**Table of maximum atomic spin moment and gap between filled and empty levels for a set of point defects in crystals that contain oxygen**

Listed below are the maximum atomic spin moment and gap between filled and empty levels of 9 point defects in crystals that contain oxygen. All values are calculated, with r2SCAN+D4 as the method and VASP 6.6.1 as the program. Prior to these calculations, the crystal structures had been relaxed with r2SCAN.

| crystal | crystal structure | defect | max. spin moment of an atom (μB) | gap between filled and empty levels (eV) |
|---|---|---|---|---|
| Al2SiO5 | P-1 | Al-on-Si antisite (site 1 of 2), cell of 32 atoms | 0.3 | 0.000 |
| RbLuO2 | R-3m | H interstitial, cell of 29 atoms | 0.1 | 0.239 |
| MgZn3O4 | P3m1 | Cu-doped, cell of 32 atoms | 0.7 | 0.417 |
| In2O3 | R-3c | 16.7% N | 0.6 | 0.973 |
| BSbO4 | I-4 | Sb vacancy, cell of 23 atoms | 1.0 | 0.030 |
| Sr3AlO4F | I4/mcm | Cd-doped, cell of 36 atoms | 0.2 | 0.253 |
| MgZnO2 | R-3m | F interstitial, cell of 29 atoms | 0.4 | 1.919 |
| AlGaO3 | R32 | Al vacancy, cell of 39 atoms | 0.5 | 0.160 |
| Mg4ZnCdO6 | Pm | Mg vacancy (site 2 of 4), cell of 23 atoms | 0.4 | 0.000 |

Within this set of crystals, the gap between filled and empty levels gives no reliable indication of the maximum atomic spin moment.